# Record of density and volume per atom for crystals that contain chlorine

Below: density and volume per atom for 10 crystals that contain chlorine, as calculated with SevenNet-l3i5 in SevenNet. The column for mean atomic mass came from the chemical formula alone, not from any calculation.

```
crystal	structure	mean atomic mass (u)	density (g/cm³)	volume per atom (Å³)
Li2HCl	R-3m	12.6	1.574	13.28
Li2Cu2NCl	Immm	31.7	3.293	16.00
Na2HCl	R-3m	20.6	1.760	19.44
NbVAs2Cl2	P2/m	60.8	5.094	19.81
LiCl	zinc blende	21.2	1.659	21.21
Mg2PCl	P3m1	28.8	2.219	21.53
Ba2NCl	R-3m	81.0	4.694	28.66
RbAgCl2	P-3m1	66.1	3.791	28.94
Cs2WCl6	Fm-3m	73.6	3.715	32.90
TlCl	rock salt	119.9	5.751	34.62
```

The table showed a tendency for the mean atomic mass to be higher in crystals whose volume per atom was larger. Against this tendency, the mean atomic mass of LiCl (21.2 u) was lower than that of Li2Cu2NCl (31.7 u), even though LiCl had the larger volume per atom (21.21 Å³ against 16.00 Å³). Mg2PCl and NbVAs2Cl2 also went against the trend. Mg2PCl had the larger volume per atom of the two (21.53 Å³ against 19.81 Å³), but its mean atomic mass was lower, at 28.8 u against 60.8 u for NbVAs2Cl2. TlCl came out with the largest volume per atom (34.62 Å³), while Li2HCl had the smallest volume per atom (13.28 Å³). The 3 crystals that contain lithium had a mean volume per atom of 16.83 Å³. The others had a mean of 26.56 Å³.